The table lists lattice parameter b and band gap for 10 crystals of space group C222 that contain oxygen, all calculated with WC in SIESTA 5.4.2.

| crystal | b (Å) | band gap (eV) |
|---|---|---|
| Ti2GeO6 | 9.7030 | 3.7 |
| Ti2SnO6 | 10.1542 | 3.3 |
| TiNb3O8 | 8.7685 | 0.0 |
| Zr2HfTiO8 | 10.4130 | 2.9 |
| Ti2NbVO8 | 9.5470 | 0.0 |
| LaScTa2O8 | 11.5086 | 2.4 |
| GeC2O6 | 8.1662 | 3.9 |
| HfNb3O8 | 8.9845 | 0.0 |
| TaNb3O8 | 8.7287 | 0.0 |
| Nb3VO8 | 8.6596 | 0.0 |

Across these crystals, the band gap showed no clear dependence on the lattice parameter b. Band gaps calculated with WC are usually smaller than measured ones.